We calculated the formation energy and volume per atom of 6 crystals of space group Cmmm with SevenNet-l3i5+D3(BJ), using SevenNet, and list them in the following table.

```
crystal     formation energy (eV/atom)  volume per atom (Å³)
GeSnO4                          -1.686                10.973
SnSiO4                          -2.118                 9.973
ZrTi2Pb3O9                      -2.374                13.142
HfGeO4                          -2.594                11.069
HfTiO4                          -3.288                11.536
BaSrZr2O6                       -3.303                14.710
```

GeSnO4 has the highest formation energy (-1.686 eV/atom) and BaSrZr2O6 the lowest formation energy (-3.303 eV/atom). In most cases, the larger the volume per atom, the lower the formation energy. Exceptions exist. One is GeSnO4, whose volume per atom of 10.973 Å³ is larger than the 9.973 Å³ of SnSiO4, while its formation energy of -1.686 eV/atom is higher than the -2.118 eV/atom of SnSiO4. For GeSnO4 and HfGeO4, the volume per atom is almost the same, 10.973 Å³ and 11.069 Å³, whereas the formation energy is clearly different, -1.686 eV/atom and -2.594 eV/atom.